# Worked example on crystals of three elements: formation energy and minimum direct gap

The table below listed the formation energy and minimum direct gap of 8 crystals of three elements, all calculated with BEEF-vdW in VASP.

```
crystal          structure  formation energy (eV/atom)  minimum direct gap (eV)
CdSiP2               I-42d                       −0.20                    1.579
YGaO3     cubic perovskite                       −2.48                    3.463
NaBeAs            P6_3/mmc                       −0.38                    1.488
CdGeP2               I-42d                       −0.10                    0.621
Y2Si2O7               C2/m                       −3.32                    5.031
ScAuO2                R-3m                       −2.28                    2.232
Y2Si2Se7              C2/m                       −0.89                    0.999
Bi2SeO2             I4/mmm                       −1.02                    1.289
```

- When the crystals were compared by formation energy and by minimum direct gap, a higher formation energy was mostly matched by a smaller minimum direct gap.
- One exception was CdSiP2. Its formation energy of −0.20 eV/atom was higher than the −0.89 eV/atom of Y2Si2Se7, but its minimum direct gap of 1.579 eV was larger than the 0.999 eV of Y2Si2Se7.
- For the 4 entries that contain oxygen, the mean formation energy came to −2.27 eV/atom, whereas the other entries gave −0.39 eV/atom.
- The highest formation energy in the table belonged to CdGeP2, at −0.10 eV/atom, while Y2Si2O7 had the lowest formation energy, at −3.32 eV/atom.